**Minimum optical phonon frequency and mean nearest-neighbour distance calculated for crystals of space group P-4m2**

The following table gives the minimum optical phonon frequency and mean nearest-neighbour distance of 15 crystals of space group P-4m2, as calculated in SevenNet 0.13.0 with SevenNet-l3i5.

| crystal | min. optical phonon at Γ (cm⁻¹) | mean nearest-neighbour distance (Å) |
|---|---|---|
| Na2Ge2Br3Cl3 | -155.7 | 2.8635 |
| Bi2SeCl2O | -109.4 | 2.8584 |
| HfSiO4 | -106.0 | 1.8845 |
| Hf4Ni3P8 | -96.6 | 2.4392 |
| ZrHfGe2O8 | -90.0 | 1.9642 |
| Cu2NF | -70.7 | 1.9580 |
| Hf3TiS8 | -62.1 | 2.5261 |
| Al3AgAs2Se2 | 28.2 | 2.4898 |
| InNiSb2 | 30.1 | 2.5763 |
| In4Sb3As | 30.8 | 2.8105 |
| NaIn3P2Te2 | 32.8 | 2.7194 |
| InCuSe2 | 49.6 | 2.5002 |
| SiGeSn2 | 74.9 | 2.6187 |
| TiFeNi3Pd3 | 86.7 | 2.6034 |
| CdCuO2 | 128.2 | 2.0469 |

The largest mean nearest-neighbour distance in the table belongs to Na2Ge2Br3Cl3 (2.8635 Å), and the smallest belongs to HfSiO4 (1.8845 Å). Knowing the minimum optical phonon frequency of a crystal in this table says little about its mean nearest-neighbour distance.

For reading the phonon table: a negative frequency is an imaginary one, and its presence means that this form of the structure is not stable. Whether all of these crystals can be made is not something these calculations can tell. Some of them are known only on paper.